## Results for films with (100) faces: work function, surface energy and mean nearest-neighbour distance

The table below covers 8 films with (100) faces. Its columns give the work function, surface energy and mean nearest-neighbour distance. None of these values was measured. They come from r2SCAN calculations in VASP.

```
crystal          crystal structure    film  work function (eV)  surface energy (J/m²)  mean nearest-neighbour distance (Å)
RuRe3(100)                    Imm2   4.1 Å               4.485                   3.49                                 2.50
La2Sb(100)                  I4/mmm   9.1 Å               2.788                   0.84                                 3.26
TiAl(100)                   P4/nmm   8.4 Å               3.811                   1.60                                 2.69
HfSiSe(100)                 P4/nmm   9.0 Å               4.684                   1.71                                 2.64
Nb2CN(100)                    Imm2   7.4 Å               4.027                   2.87                                 2.13
Mg2Cu2SnSb(100)             Pmn2_1   8.7 Å               4.321                   0.95                                 2.61
TaAsP(100)                    C2/m  12.1 Å               4.757                   1.67                                 2.55
SrPtGe3(100)                  I4mm   9.0 Å               4.040                   0.78                                 2.64
```

In most cases a larger mean nearest-neighbour distance goes with a lower surface energy. The tendency does not always hold. For TiAl(100) the mean nearest-neighbour distance is 2.69 Å, for SrPtGe3(100) it is 2.64 Å. The surface energy of TiAl(100) is 1.60 J/m², which is higher than the 0.78 J/m² of SrPtGe3(100). The mean nearest-neighbour distance spans a range from 2.13 Å for Nb2CN(100) to 3.26 Å for La2Sb(100).